This page collects the Fermi velocity and volume per atom of 12 crystals that contain vanadium, as calculated with PBE in VASP 6.6.1.

```
crystal           mean Fermi velocity (×10⁵ m/s)  volume per atom (Å³)
TaVCN (Cm)                                   2.4                10.202
HfVN2 (P-3m1)                                3.2                10.627
ZrVC2 (R-3m)                                 3.9                10.941
V2PC (P4/mmm)                                4.0                11.517
VNiCu (Imm2)                                 3.3                11.885
VFe (CsCl type)                              2.9                11.930
VFeNiGe (F-43m)                              1.9                12.167
VNi2Sb (Heusler)                             2.0                13.957
NbVSi2 (Cmmm)                                4.9                14.488
VSi (rock salt)                              3.5                14.600
VAl2 (P6/mmm)                                2.3                14.787
LuVMo2 (P2/m)                                3.4                17.451
```

The volume per atom is largest for LuVMo2 and smallest for TaVCN, at 17.451 Å³ and 10.202 Å³ respectively. We see no consistent pattern between the volume per atom and the Fermi velocity among these entries.